### Calculated band gaps of crystals that contain sulfur

The band gaps of 7 crystals that contain sulfur appear in the table that follows. They come from calculations with PBE0, carried out in VASP. Unlike the other columns, the mean atomic mass needs no calculation beyond the formula itself.

| crystal | band gap (eV) | mean atomic mass (u) |
|---|---|---|
| MgS (zinc blende) | 5.2 | 28 |
| CaS (rock salt) | 4.1 | 36 |
| Ba2SO (P4/mmm) | 3.4 | 81 |
| Mg2SO (P3m1) | 3.3 | 24 |
| CdS (wurtzite) | 2.9 | 72 |
| HfS2 (CdI2 type) | 2.5 | 81 |
| PbS (R3m) | 1.6 | 120 |

The band gap and the mean atomic mass broadly move in opposite directions: the crystals with a larger band gap are, for the most part, those with a lower mean atomic mass. This does not hold for every pair. Although the band gap of CaS (4.1 eV) is larger than that of Mg2SO (3.3 eV), the mean atomic mass of CaS is higher: 36 u against 24 u. No crystal in the table exceeds the band gap of MgS, which is 5.2 eV, and none falls below that of PbS, which is 1.6 eV.